The table below lists the band gaps of 8 crystals that contain oxygen, calculated with r2SCAN+SOC in the unnamed plane-wave code. Before these calculations, all structures had been relaxed with PBEsol. Mean atomic masses were obtained from the formulas, not from the calculations.

\begin{tabular}{lrrr}
\hline
crystal & structure & band gap (eV) & mean atomic mass (u) \\
\hline
Ba2CaNb3O9 & Cmmm & 0.000 & 49 \\
SrZnOsO4 & I4mm & 0.000 & 58 \\
Ba2TaSnO6 & P4/mmm & 0.000 & 67 \\
YBiSbBrO4 & I4/mmm & 1.168 & 70 \\
Ce3ZrO8 & C2/c & 2.108 & 53 \\
TiO2 & P2\_1/c & 2.651 & 27 \\
ZnGeO3 & R-3 & 3.105 & 37 \\
GeO2 & P3\_121 & 3.860 & 35 \\
\hline
\end{tabular}

Where the band gap is larger, the mean atomic mass is in most cases lower. For YBiSbBrO4 and Ba2CaNb3O9, the tendency is reversed. Although YBiSbBrO4 has the larger band gap (1.168 eV against 0.000 eV), its mean atomic mass of 70 u is higher than that of Ba2CaNb3O9, 49 u.